### Films that contain antimony compared by surface energy, band gap and electron affinity

The table below gives the calculated surface energy, band gap and electron affinity of 10 films that contain antimony, obtained with PBE in SIESTA.

```
crystal          crystal structure    film  surface energy (J/m²)  band gap (eV)  electron affinity (eV)
Ga2InSb3(010)                 Imm2  13.5 Å                    0.4            0.6                    3.83
CuSbSe2(010)                  Pnma  10.1 Å                    0.3            0.6                    4.41
AlInSbN(11-20)                P3m1   3.9 Å                    0.2            1.5                    3.44
Ga4SbAs2P(010)                  Cm   6.2 Å                    0.6            0.3                    4.59
GaSb(10-10)               wurtzite   7.6 Å                    0.4            0.6                    3.83
AlSb(10-10)               wurtzite   7.6 Å                    0.5            1.2                    3.61
AlGa2SbAs2(100)              I-4m2   8.4 Å                    0.6            0.9                    3.78
Al2SbAs(100)                 P-4m2  10.6 Å                    0.6            0.5                    4.23
GaIn4Sb5(010)                   Cm   7.0 Å                    0.4            0.3                    4.16
Ga2BiSb(110)                 I-42d   4.5 Å                    0.3            0.8                    3.59
```

The electron affinity generally runs against the band gap: where one is larger, the other is usually smaller. Compare CuSbSe2(010) and GaIn4Sb5(010): 0.6 eV against 0.3 eV for the band gap, but 4.41 eV against 4.16 eV for the electron affinity, so the electron affinity of CuSbSe2(010) is larger despite its larger band gap. Splitting the table, the 4 crystals that contain aluminium give a mean band gap of 1.0 eV, the remainder 0.5 eV.